Calculations with PBEsol in VASP 6.6.1 were carried out for 8 crystals that contain gallium. The table gives the resulting formation energy and volume per atom. The mean atomic mass requires no calculation of the crystal, as it is fixed by the chemical formula.

| crystal | structure | formation energy (eV/atom) | volume per atom (Å³) | mean atomic mass (u) |
|---|---|---|---|---|
| Al5Ga3N8 | P3m1 | -1.178 | 10.8 | 29 |
| Al2GaInN4 | Cm | -0.849 | 11.9 | 37 |
| GaInS3 | I4/mcm | -0.186 | 19.7 | 56 |
| GaBSbP | Pmm2 | 0.111 | 18.6 | 58 |
| Ga3In4AsN6 | R3m | -0.100 | 15.1 | 59 |
| Ga3In2Sb3P2 | Imm2 | -0.155 | 27.0 | 87 |
| Ga2In2GeTe5 | R3m | -0.209 | 26.6 | 108 |
| Ga3Bi2Sb | P3m1 | 0.002 | 30.6 | 125 |

Of the crystals in the table, Ga3Bi2Sb has the largest volume per atom at 30.6 Å³, and Al5Ga3N8 the smallest at 10.8 Å³. Crystals with a larger volume per atom tend to have a higher mean atomic mass as well, although the relation is not strict. One departure from the trend concerns GaInS3 and Ga3In4AsN6. With a volume per atom of 19.7 Å³, GaInS3 lies above Ga3In4AsN6 at 15.1 Å³, but its mean atomic mass, 56 u, is lower than that of Ga3In4AsN6, 59 u. The 3 crystals that contain nitrogen have a mean volume per atom of 12.6 Å³, compared with 24.5 Å³ for the remaining ones.